## Calculated values of volume per atom, Young's modulus, bulk modulus and formation energy across crystals that contain tellurium

The table below lists the calculated volume per atom, Young's modulus, bulk modulus and formation energy of 8 crystals that contain tellurium. All values were obtained with PET-OMat-S+D3(BJ) in UPET.

```
crystal              volume per atom (Å³)  Young's modulus (GPa)  bulk modulus (GPa)  formation energy (eV/atom)
Mo3TeSe4S (Cm)                      20.18                  83.30               52.54                       −0.66
AlGa3Ag4Te4Se4 (C2)                 27.30                  35.87               49.52                       −0.32
Sb2TeSeS (C2/m)                     27.42                  40.87               30.67                       −0.26
Zn8Te7Se (Pmm2)                     27.48                  54.14               50.06                       −0.41
Bi4SbAs3Te6Se6 (Pm)                 28.32                  52.49               38.99                       −0.21
Bi4AsTe2Se2Br (Cm)                  30.60                  37.98               29.55                       −0.27
BiSb3Te4Se2 (Pm)                    30.61                  43.00               24.54                       −0.19
Sb6Te8S (C2/m)                      30.83                  37.90               25.59                       −0.15
```

As a rule, though not without exceptions, a larger volume per atom goes along with a lower bulk modulus in this set. Compare Zn8Te7Se with AlGa3Ag4Te4Se4. The volume per atom is larger for Zn8Te7Se (27.48 Å³ against 27.30 Å³), but the bulk modulus of Zn8Te7Se is higher (50.06 GPa against 49.52 GPa). The volume per atom of AlGa3Ag4Te4Se4 (27.30 Å³) is close to that of Sb2TeSeS (27.42 Å³), whereas their bulk modulus is clearly different (49.52 GPa and 30.67 GPa). Among these crystals, Sb6Te8S has the largest volume per atom at 30.83 Å³, while Mo3TeSe4S has the smallest at 20.18 Å³. The mean volume per atom is 29.84 Å³ among the 3 crystals that contain bismuth and 26.64 Å³ among the rest.